The table below lists the ionisation energy, minimum direct gap and electron affinity of 9 films with (11-20) faces, which I calculated with LDA in CP2K. The crystal structures had been relaxed with PBE before these calculations.

```
crystal             crystal structure    film  ionisation energy (eV)  minimum direct gap (eV)  electron affinity (eV)
Al4GaSb2As3(11-20)                R3m   8.4 Å                    5.14                      1.3                     4.2
ScGaN2(11-20)                    P3m1   8.5 Å                    4.66                      1.7                     2.9
Cs6IClO2(11-20)                 P-6m2  12.2 Å                    2.27                      0.8                     1.4
CdSnTe3(11-20)                    R3m   6.5 Å                    5.24                      0.2                     5.0
MgPbSeS(11-20)                    R3m   6.1 Å                    4.77                      0.6                     4.1
In5Sb2As2P(11-20)                 R3m   6.7 Å                    5.02                      0.6                     4.6
K2Pb2SbP(11-20)                  P3m1   4.4 Å                    3.82                      0.9                     3.0
Al5AsP4(11-20)                    R3m   5.9 Å                    5.59                      0.3                     5.3
CaAl2Si2(11-20)                 P-3m1   8.3 Å                    4.04                      0.8                     3.6
```

ScGaN2(11-20) had the largest minimum direct gap in the table (1.7 eV), and CdSnTe3(11-20) had the smallest minimum direct gap (0.2 eV). The minimum direct gap and the electron affinity tended to move in opposite directions: where the minimum direct gap was larger, the electron affinity was mostly smaller. This did not hold for Al4GaSb2As3(11-20) compared with Cs6IClO2(11-20). With a larger minimum direct gap of 1.3 eV against 0.8 eV, Al4GaSb2As3(11-20) still had a larger electron affinity, 4.2 eV against 1.4 eV.